## Density of states near the Fermi level, mean nearest-neighbour distance and density of crystals of space group P4/mmm that contain tin

The table lists density of states near the Fermi level, mean nearest-neighbour distance and density for 7 crystals of space group P4/mmm that contain tin. All values were calculated at the LDA level with CP2K. Whether each of these crystals can be made is an open question here. These calculations do not answer it. Some have never been made.

| crystal | DOS within 0.2 eV of the Fermi level (states/eV per atom) | mean nearest-neighbour distance (Å) | density (g/cm³) |
|---|---|---|---|
| Mg6InSn | 0.378 | 3.141 | 3.6 |
| InSnTe2 | 0.417 | 3.090 | 6.8 |
| Mg6HgSn | 0.393 | 3.088 | 4.5 |
| CdSnTeSe | 0.226 | 2.947 | 7.0 |
| HgSnTeSe | 0.344 | 2.932 | 8.3 |
| ZnSnTeSe | 0.294 | 2.853 | 6.7 |
| CoNiSn2 | 0.673 | 2.673 | 10.0 |

Of all entries, CoNiSn2 has the highest density, 10.0 g/cm³. Mg6InSn has the lowest one, 3.6 g/cm³. The density and the mean nearest-neighbour distance tend to move in opposite directions. Compare CdSnTeSe (density 7.0 g/cm³, mean nearest-neighbour distance 2.947 Å) with ZnSnTeSe (density 6.7 g/cm³, mean nearest-neighbour distance 2.853 Å). Here the crystal with the higher density has the larger mean nearest-neighbour distance. The density increases steadily along ZnSnTeSe 6.7 g/cm³, CdSnTeSe 7.0 g/cm³, HgSnTeSe 8.3 g/cm³.